# Computed density of states near the Fermi level and net spin moment per atom across crystals that contain magnesium

We report the density of states near the Fermi level and net spin moment per atom of 6 crystals that contain magnesium. The values were obtained from LDA (VWN) calculations in FLEUR. The crystal structures had been relaxed beforehand with a different method, PBEsol. The mean atomic mass follows from the formula alone and does not come from the calculations.

| crystal | structure | mean atomic mass (u) | DOS within 0.2 eV of the Fermi level (states/eV per atom) | net moment per atom (μB) |
|---|---|---|---|---|
| MgCoO2 | R-3m | 29 | 0.7 | 0.750 |
| MgCuO2 | R-3m | 30 | 1.4 | 0.000 |
| MgCrPBr | Pmm2 | 47 | 0.4 | 1.000 |
| DyMg | CsCl type | 93 | 8.5 | 2.395 |
| ErMg | CsCl type | 96 | 6.0 | 1.130 |
| Gd2MgGe2 | P4/mbm | 97 | 0.4 | 2.824 |

In most cases, the crystals with the larger net spin moment per atom also have the higher mean atomic mass. A departure from this pattern appears for MgCoO2 and MgCuO2. The net spin moment per atom is larger for MgCoO2 (0.750 μB) than for MgCuO2 (0.000 μB), yet the mean atomic mass is lower for MgCoO2 (29 u) than for MgCuO2 (30 u). The net spin moment per atom is largest for Gd2MgGe2 and smallest for MgCuO2.